Computed mean nearest-neighbour distance and Young's modulus for a set of crystals that contain gold

For 10 crystals that contain gold, the mean nearest-neighbour distance and Young's modulus were calculated with optB88-vdW in CP2K. The values are given below.

| crystal | mean nearest-neighbour distance (Å) | Young's modulus (GPa) |
|---|---|---|
| Sc2AgAu (Heusler) | 2.94 | 92.87 |
| AuCl (P4_2/ncm) | 2.38 | 18.45 |
| AuI (P4_2/ncm) | 2.71 | 19.87 |
| AuPt (P4/mmm) | 2.85 | 93.01 |
| AuBr (P4_2/ncm) | 2.53 | 21.88 |
| AuSnAs (C2) | 2.60 | 60.02 |
| CaCdAu2 (Heusler) | 3.03 | 49.54 |
| LiAu2 (CdI2 type) | 2.70 | 62.86 |
| Ti3AuC (Pm-3m) | 2.26 | 260.89 |
| AuSi (NiAs type) | 2.66 | 43.17 |

Mean nearest-neighbour distance: maximum for CaCdAu2 (3.03 Å), minimum for Ti3AuC (2.26 Å). In this set, the Young's modulus and the mean nearest-neighbour distance appear unrelated. With only one element changing down its group, the mean nearest-neighbour distance increases throughout: AuCl 2.38 Å, AuBr 2.53 Å, AuI 2.71 Å.